Below you'll find formation energy and basal-plane Drude plasma energy for 17 crystals that contain platinum. These are calculated values. I used Quantum ESPRESSO 7.5 with PBEsol. The mean atomic mass is not a result of the runs. It comes from the formula.

| crystal | structure | mean atomic mass (u) | formation energy (eV/atom) | basal-plane Drude plasma energy (eV) |
|---|---|---|---|---|
| Al3NiCuPt | P4mm | 66 | −0.61 | 6.78 |
| Al3NiPt | P3m1 | 67 | −0.79 | 5.77 |
| Al3CuPt | P3m1 | 68 | −0.60 | 5.65 |
| CoPtO2 | R-3m | 72 | −0.93 | 5.67 |
| Al3NiPtRu | P4mm | 73 | −0.79 | 5.91 |
| CoPtSi2 | P4/mmm | 78 | −0.34 | 6.82 |
| Fe2NiPt | I4/mmm | 91 | −0.16 | 6.02 |
| TiAlPt2 | P4mm | 116 | −0.84 | 2.86 |
| AlCuPt2 | I-4m2 | 120 | −0.54 | 4.80 |
| Pt2SiGe | P4mm | 123 | −0.53 | 4.65 |
| PdPtGe | I-4m2 | 125 | −0.45 | 5.56 |
| NiPt | R-3m | 127 | −0.04 | 7.55 |
| NiPt | P4/mmm | 127 | −0.09 | 7.38 |
| CuPt | WC type | 129 | −0.13 | 7.66 |
| CuPt | R-3m | 129 | −0.15 | 7.95 |
| ZnPt | P4/mmm | 130 | −0.57 | 6.71 |
| CuPt2 | CdI2 type | 151 | −0.10 | 8.05 |

CuPt2 has the highest basal-plane Drude plasma energy, at 8.05 eV. TiAlPt2 has the lowest, at 2.86 eV. Crystals with a higher basal-plane Drude plasma energy mostly have a higher formation energy as well. It's a tendency, not a rule. Pt2SiGe and Al3NiPtRu are a counterexample. With 5.91 eV against 4.65 eV, Al3NiPtRu has the higher basal-plane Drude plasma energy. But its formation energy is lower: −0.79 eV/atom, against −0.53 eV/atom for Pt2SiGe. The 6 crystals that contain aluminium have a mean basal-plane Drude plasma energy of 5.29 eV. The others average 6.73 eV. CoPtO2 and PdPtGe are close in basal-plane Drude plasma energy (5.67 eV, 5.56 eV) but not in formation energy (−0.93 eV/atom, −0.45 eV/atom).